# Crystals of space group Pmm2 compared by shear modulus and transverse speed of sound

For 11 crystals of space group Pmm2, the table gives shear modulus and transverse speed of sound. Everything in it was computed with PET-MAD-S 1.6 in UPET 0.3.1. The mean atomic mass is taken from the formula, not from any of the calculations.

| crystal | shear modulus (GPa) | mean atomic mass (u) | transverse speed of sound (km/s) |
|---|---|---|---|
| GaBAsP | 75.38 | 46.61 | 4.034 |
| Si5Ge8Sn3 | 38.34 | 67.35 | 2.867 |
| WMoSiC | 97.96 | 79.97 | 3.087 |
| Mg3CdTe3S | 14.61 | 75.02 | 1.903 |
| BaNaLi4Si2 | 18.48 | 30.53 | 2.860 |
| AlGa3Sb2As2 | 35.06 | 78.69 | 2.633 |
| TlCdAg2 | 14.84 | 133.13 | 1.175 |
| Zn2Cd4Te5Se | 17.10 | 108.11 | 1.741 |
| HfTiNb2N4 | 184.98 | 58.52 | 4.490 |
| TiWCN | 221.71 | 64.43 | 4.597 |
| SiGeSn2 | 28.54 | 84.53 | 2.386 |

There is a general tendency for the transverse speed of sound to be higher where the shear modulus is higher, with some exceptions. WMoSiC and GaBAsP go against it. The shear modulus of WMoSiC is higher than that of GaBAsP (97.96 GPa and 75.38 GPa), but the transverse speed of sound of WMoSiC is lower: 3.087 km/s compared with 4.034 km/s. Taking the 3 crystals that contain cadmium as one group, their mean transverse speed of sound is 1.606 km/s, while the other crystals average 3.369 km/s.